Below are the elastic constant C12, Young's modulus and elastic constant C13 of 18 crystals that contain indium. They were calculated with PET-OMAD-S+D3(BJ). The program was UPET.

\begin{tabular}{lrrr}
\hline
crystal & C12 (GPa) & Young's modulus (GPa) & C13 (GPa) \\
\hline
InPS4 (I-4) & 23 & 47 & 22.78 \\
GaInSb2 (P3m1) & 36 & 56 & 29.03 \\
In7Sb2As5 (R3m) & 39 & 60 & 34.93 \\
Ga4InSb5 (I-4m2) & 24 & 62 & 41.60 \\
InP (wurtzite) & 53 & 79 & 42.49 \\
AlIn2AsP2 (P3m1) & 50 & 80 & 43.00 \\
In4SbAs2P (P-42m) & 46 & 64 & 47.07 \\
Al4InP5 (R3m) & 58 & 101 & 48.46 \\
Y2Al5InN8 (R-3m) & 163 & 355 & 50.78 \\
YAl2InN4 (R3m) & 141 & 320 & 66.73 \\
Ga6InN7 (R3m) & 114 & 228 & 92.07 \\
Al2GaIn2N5 (R3m) & 111 & 199 & 94.47 \\
YInN2 (R-3m) & 115 & 238 & 94.59 \\
YSc2In2N5 (R3m) & 113 & 279 & 98.05 \\
Sc2Ga3InN6 (P-3m1) & 145 & 288 & 102.38 \\
ScInN2 (P3m1) & 130 & 119 & 112.59 \\
AlInO3 (R3m) & 163 & 230 & 132.57 \\
Ga4InN5 (I-4m2) & 67 & 218 & 142.51 \\
\hline
\end{tabular}

Y2Al5InN8 has the highest Young's modulus in the table, at 355 GPa. InPS4 has the lowest, at 47 GPa. The table shows a tendency. The Young's modulus mostly grows with the elastic constant C12.

ScInN2 and YSc2In2N5 go against this tendency. The elastic constant C12 of ScInN2 is higher, at 130 GPa against 113 GPa. Yet its Young's modulus is lower, at 119 GPa against 279 GPa. Of the crystals in the table, 4 contain yttrium. For these, the Young's modulus averages 298 GPa. For the rest, it averages 131 GPa.

Whether each of these crystals can be made is not shown by these calculations. Some have so far existed only on paper.